For 9 crystals that contain nickel, the transverse speed of sound and volume per atom given in the table were obtained from MEAM calculations performed with LAMMPS 22 Jul 2025.

```json
[
  {"crystal": "Fe2CoNi2 (P4/m)", "transverse speed of sound (km/s)": 3.04, "volume per atom (Å³)": 11.38},
  {"crystal": "MnFeCo3Ni3 (P-4m2)", "transverse speed of sound (km/s)": 3.03, "volume per atom (Å³)": 11.26},
  {"crystal": "MnFe2Ni9 (P4/mmm)", "transverse speed of sound (km/s)": 3.17, "volume per atom (Å³)": 11.25},
  {"crystal": "Fe2Ni (I4/mmm)", "transverse speed of sound (km/s)": 2.74, "volume per atom (Å³)": 11.61},
  {"crystal": "MnCo3Ni (R3m)", "transverse speed of sound (km/s)": 2.97, "volume per atom (Å³)": 11.25},
  {"crystal": "MnFe4Co6Ni5 (Fmmm)", "transverse speed of sound (km/s)": 3.08, "volume per atom (Å³)": 11.31},
  {"crystal": "MnFe2Ni3 (P2/m)", "transverse speed of sound (km/s)": 2.17, "volume per atom (Å³)": 11.57},
  {"crystal": "CoNi3 (I4/mmm)", "transverse speed of sound (km/s)": 3.24, "volume per atom (Å³)": 10.99},
  {"crystal": "FeCoNi6 (P4/mmm)", "transverse speed of sound (km/s)": 3.24, "volume per atom (Å³)": 11.11}
]
```

- Across the table, the transverse speed of sound generally runs opposite to the volume per atom: where the volume per atom is larger, the transverse speed of sound is usually lower.
- This trend does not hold for every pair, however. Of MnFe4Co6Ni5 and MnCo3Ni, MnFe4Co6Ni5 has the larger volume per atom (11.31 Å³ against 11.25 Å³), yet its transverse speed of sound (3.08 km/s) is higher than that of MnCo3Ni (2.97 km/s).
- Averaged over the 6 crystals that contain cobalt, the transverse speed of sound is 3.10 km/s, compared with 2.69 km/s for the others.